Lattice parameters a of crystals with the antifluorite structure

The 9 crystals with the antifluorite structure in the table come with their lattice parameters a. These are PBE results from VASP 6.6.1. The column for mean atomic mass comes from the formula alone.

| crystal | a (Å) | mean atomic mass (u) |
|---|---|---|
| Ti2In | 6.44 | 70 |
| Cd2P | 6.56 | 85 |
| Co2Te | 5.73 | 82 |
| Cu2Os | 5.74 | 106 |
| Mn2Ni | 5.68 | 56 |
| Cs2Ba | 11.38 | 134 |
| Ca2I | 7.85 | 69 |
| Li2B | 5.48 | 8 |
| Al2H | 5.50 | 18 |

A higher mean atomic mass mostly goes with a larger lattice parameter a here. Cu2Os breaks the pattern when set beside Ca2I. Its mean atomic mass is higher (106 u against 69 u). Its lattice parameter a, however, is smaller (5.74 Å against 7.85 Å). Cs2Ba has the largest lattice parameter a here (11.38 Å). Li2B has the smallest (5.48 Å).